# Table of mean nearest-neighbour distance, elastic constant C12 and elastic constant C33 for crystals of two elements

This entry covers 8 crystals of two elements. Their mean nearest-neighbour distance, elastic constant C12 and elastic constant C33 were calculated with PET-OMAD-S, using UPET.

```
crystal	structure	mean nearest-neighbour distance (Å)	C12 (GPa)	C33 (GPa)
LaGa2	P6/mmm	2.74	44.86	75.7
Ir3Si2	P-3m1	2.41	184.27	284.4
Sn3N4	P6_3/m	2.03	108.47	238.1
Si3N4	P31c	1.73	141.35	422.4
La2Sb	I4/mmm	3.28	42.04	88.7
IrRu2	CdI2 type	2.65	183.12	683.3
CuSe3	P4/mmm	2.38	52.77	26.8
MoP	WC type	2.44	126.32	427.4
```

IrRu2 has the highest elastic constant C33 in the table, at 683.3 GPa. CuSe3 has the lowest, at 26.8 GPa. A higher elastic constant C12 usually goes with a higher elastic constant C33 here. This is a tendency, not a strict rule. Compare Ir3Si2 with MoP. The elastic constant C12 of Ir3Si2 is higher, at 184.27 GPa versus 126.32 GPa. Its elastic constant C33, at 284.4 GPa versus 427.4 GPa, is lower all the same. Ir3Si2 and IrRu2 match closely in elastic constant C12 (184.27 GPa, 183.12 GPa). Their elastic constant C33 values of 284.4 GPa and 683.3 GPa do not.